Crystals of space group Pmmm that contain platinum: density, formation energy and lattice parameter a

For 12 crystals of space group Pmmm that contain platinum, I calculated density, formation energy and lattice parameter a with r2SCAN in VASP, and the table collects them. Mean atomic masses are taken from the formulas rather than calculated.

<table>
<tr><th>crystal</th><th>density (g/cm³)</th><th>mean atomic mass (u)</th><th>formation energy (eV/atom)</th><th>a (Å)</th></tr>
<tr><td>Hf2GaPt</td><td>14.4</td><td>155</td><td>-0.72</td><td>3.128</td></tr>
<tr><td>Hf2AlPt</td><td>13.3</td><td>145</td><td>-0.70</td><td>3.137</td></tr>
<tr><td>Fe3Ni7PdPt</td><td>10.3</td><td>73</td><td>-0.12</td><td>3.662</td></tr>
<tr><td>TiAlCoPt</td><td>10.0</td><td>82</td><td>-0.68</td><td>3.522</td></tr>
<tr><td>CoPdPtRu</td><td>13.5</td><td>115</td><td>0.07</td><td>3.790</td></tr>
<tr><td>TiNbAl2Co2Pt2</td><td>10.4</td><td>88</td><td>-0.53</td><td>3.653</td></tr>
<tr><td>TiPtSi2</td><td>8.8</td><td>75</td><td>-0.55</td><td>3.525</td></tr>
<tr><td>Ta3AgPtW3</td><td>17.4</td><td>175</td><td>0.07</td><td>3.438</td></tr>
<tr><td>AlNiAgPt</td><td>11.5</td><td>97</td><td>-0.39</td><td>3.698</td></tr>
<tr><td>NbAlCoPt</td><td>10.8</td><td>93</td><td>-0.40</td><td>3.708</td></tr>
<tr><td>AlCuAgPt</td><td>11.3</td><td>98</td><td>-0.37</td><td>3.554</td></tr>
<tr><td>Hf4AlGaPt2</td><td>13.9</td><td>150</td><td>-0.71</td><td>3.140</td></tr>
</table>

The largest lattice parameter a in the table belongs to CoPdPtRu at 3.790 Å, and the smallest to Hf2GaPt at 3.128 Å. Crystals with a higher formation energy mostly have a larger lattice parameter a as well, though not in every case.

Ta3AgPtW3 goes against this: its formation energy is higher than that of NbAlCoPt (0.07 eV/atom against -0.40 eV/atom), yet its lattice parameter a is smaller, 3.438 Å against 3.708 Å. For the 3 entries that contain hafnium, the mean lattice parameter a comes to 3.135 Å. The remaining crystals average 3.617 Å.